This brief collects calculated values of lattice parameter a and density for 10 crystals of space group P3m1 that contain carbon. All calculations were done with PET-MAD-S 1.6 in UPET 0.3.1. The calculations do not settle whether these crystals can all be made, and some are purely hypothetical.

| crystal | a (Å) | density (g/cm³) |
|---|---|---|
| VWSi2C4 | 3.083 | 6.3 |
| NbSi3Ge2C2 | 3.491 | 4.4 |
| HfSiSnC | 3.356 | 7.4 |
| Si3Ge2C | 3.639 | 3.8 |
| Mo3Si5C8 | 3.091 | 4.8 |
| VGaC2 | 3.363 | 5.0 |
| Nb2CN | 3.344 | 6.4 |
| HfTaCN | 3.087 | 14.1 |
| Nb2W2CN3 | 2.899 | 11.9 |
| HfNbSi2C4 | 3.323 | 6.1 |

As a rule, the density is lower where the lattice parameter a is larger, though the trend is not strict. Compare HfSiSnC with Mo3Si5C8: the lattice parameter a is 3.356 Å for HfSiSnC and 3.091 Å for Mo3Si5C8, so HfSiSnC has the larger lattice parameter a. Its density, however, is higher, 7.4 g/cm³ against 4.8 g/cm³. On average, the lattice parameter a is 3.110 Å for the 3 crystals that contain nitrogen, and 3.335 Å for the rest.